Calculated values of distance to the site's neighbours and change in volume per atom are reported here for 9 point defects in crystals that contain arsenic. They were obtained with the unnamed code at the PBEsol level.

```
crystal      crystal structure                      defect  mean distance to neighbours (Å)  change in volume (%)
CdSiAs2                  I-42d                      25% Ga                             2.52                 −0.90
Al4Ga2As3P3               P3m1  Si-doped, cell of 48 atoms                             2.34                 −0.20
AlGa2SbAs2                P3m1                    12.5% Zn                             2.52                 −0.83
GaIn4Sb3As2                 Cm  Pb-doped, cell of 30 atoms                             2.87                  1.29
In3AsP2                   P3m1  Si-doped, cell of 24 atoms                             2.56                  0.56
Nb3AsP2                     C2  Ge-doped, cell of 36 atoms                             2.59                  0.59
BaZnAsF                 P4/nmm                    12.5% Te                             2.80                  1.99
GaAs                      Pa-3  In-doped, cell of 32 atoms                             2.63                  1.36
Al5GaAs3N3                P3m1  Ge-doped, cell of 48 atoms                             2.41                 −0.29
```

There is a broad tendency for the distance to the site's neighbours to increase with the change in volume per atom: entries with a larger change in volume per atom mostly show a larger distance to the site's neighbours. Si-doped Al4Ga2As3P3 and CdSiAs2 with 25% Ga provide a counterexample. The change in volume per atom of Si-doped Al4Ga2As3P3 is larger (−0.20 % against −0.90 %), but the distance to the site's neighbours of Si-doped Al4Ga2As3P3 is smaller (2.34 Å against 2.52 Å).